# Calculated maximum shift of a host atom and outward shift of the neighbours of point defects in crystals that contain antimony

For 8 point defects in crystals that contain antimony, the table gives maximum shift of a host atom and outward shift of the neighbours as calculated with PET-OMat-S in UPET 0.3.1.

```
crystal      crystal structure                                             defect  max. shift of a host atom (Å)  mean outward shift of neighbours (Å)
TiPbSb2                    R3m                Ti-on-Pb antisite, cell of 28 atoms                          0.426                                 -0.38
Al3Ga4Sb7                  R3m  Ga-on-Sb antisite (site 7 of 7), cell of 42 atoms                          0.202                                 -0.15
Hf2GaSb3                 P-4m2                       Hf vacancy, cell of 23 atoms                          0.486                                 -0.10
Al12SbAs9P2                 Pm         Al vacancy (site 6 of 9), cell of 23 atoms                          0.231                                 -0.08
Nb6BiSb                   Pm-3                Nb-on-Bi antisite, cell of 32 atoms                          0.058                                 -0.06
Ga2InSbN2                 Imm2                Sb-on-In antisite, cell of 30 atoms                          0.069                                 -0.01
Mg2GaIr4Sb                R-3m                Mg-on-Sb antisite, cell of 32 atoms                          0.056                                  0.02
YNiSb             half-Heusler                Ni-on-Sb antisite, cell of 24 atoms                          0.070                                  0.06
```

The maximum shift of a host atom ranges from 0.056 Å for the Mg-on-Sb antisite in Mg2GaIr4Sb to 0.486 Å for the Hf vacancy in Hf2GaSb3. In most cases, the crystals with the larger maximum shift of a host atom have the smaller outward shift of the neighbours. One exception is the Ni-on-Sb antisite in YNiSb. Its maximum shift of a host atom is larger than that of the Nb-on-Bi antisite in Nb6BiSb, 0.070 Å against 0.058 Å, but its outward shift of the neighbours is larger, 0.06 Å against -0.06 Å.